Crystals that contain oxygen: band gaps

We calculated the band gaps of 13 crystals that contain oxygen with mBJ, using VASP 6.6.1. The results are summarized in the table. All geometries had been relaxed with PBEsol prior to the calculations reported here. Unlike the other columns, the mean atomic mass is taken from the formula, not calculated.

```
crystal	structure	band gap (eV)	mean atomic mass (u)
BaPbO3	I4/mcm	0.300	79
GaInO2	R-3m	0.000	54
NaTi2BiO6	R3	3.313	42
MgZn2SnO4	P1	2.003	42
ScInO3	R32	4.827	42
ZnCdSiO4	Imma	3.159	39
ZrGeO4	Pmn2_1	5.778	38
ScGaO3	R3c	5.947	33
Ca2ZrTiO6	Amm2	3.812	32
Mg3ZnS3O	Amm2	3.745	31
Ca6TiO8	Fm-3m	4.685	28
Ca2MgSO6	Fm-3m	4.575	23
SiO2	P6_322	8.916	20
```

Among these crystals, SiO2 has the largest band gap (8.916 eV) and GaInO2 the smallest (0.000 eV). As a rule, the mean atomic mass is lower where the band gap is larger, though the trend is not strict.

One exception is ScInO3. Its band gap of 4.827 eV is larger than the 3.745 eV of Mg3ZnS3O, but its mean atomic mass, 42 u, is higher than that of Mg3ZnS3O, 31 u. A further case is ScGaO3 compared with Ca2MgSO6. Although ScGaO3 has the larger band gap (5.947 eV versus 4.575 eV), its mean atomic mass is higher, at 33 u versus 23 u.